# Calculated density, lattice parameter a, Poisson's ratio and elastic constant C44 for crystals of space group F-43m that contain ruthenium

The table below gives the density, lattice parameter a, Poisson's ratio and elastic constant C44 of 6 crystals of space group F-43m that contain ruthenium, calculated with PET-OMAD-S in UPET. Keep in mind that such calculations say nothing about whether every one of these crystals can actually be made, and some are known only on paper.

```json
[
  {"crystal": "TiAgPtRu", "density (g/cm³)": 12.533, "a (Å)": 6.21, "Poisson's ratio": 0.437, "C44 (GPa)": 79},
  {"crystal": "TaAlAgRu", "density (g/cm³)": 11.229, "a (Å)": 6.27, "Poisson's ratio": 0.444, "C44 (GPa)": 58},
  {"crystal": "HfAl2Ru", "density (g/cm³)": 8.864, "a (Å)": 6.30, "Poisson's ratio": 0.408, "C44 (GPa)": 78},
  {"crystal": "TiAlAgRu", "density (g/cm³)": 8.010, "a (Å)": 6.17, "Poisson's ratio": 0.407, "C44 (GPa)": 68},
  {"crystal": "ZrAl2Ru", "density (g/cm³)": 6.466, "a (Å)": 6.32, "Poisson's ratio": 0.392, "C44 (GPa)": 76},
  {"crystal": "TiAl2Ru", "density (g/cm³)": 5.906, "a (Å)": 6.11, "Poisson's ratio": 0.368, "C44 (GPa)": 95}
]
```

Of all the crystals listed, TaAlAgRu has the highest Poisson's ratio (0.444) and TiAl2Ru the lowest (0.368). In most cases, going to a crystal with a higher density also brings a higher Poisson's ratio.

TiAgPtRu and TaAlAgRu run against this: TiAgPtRu has the higher density (12.533 g/cm³ against 11.229 g/cm³), yet its Poisson's ratio is lower (0.437 against 0.444). Here is a clean trend down a group: TiAl2Ru 0.368, ZrAl2Ru 0.392, HfAl2Ru 0.408. The Poisson's ratio rises with each step. Averaged over the 3 crystals that contain silver, the Poisson's ratio is 0.429, compared with 0.389 for the remaining ones.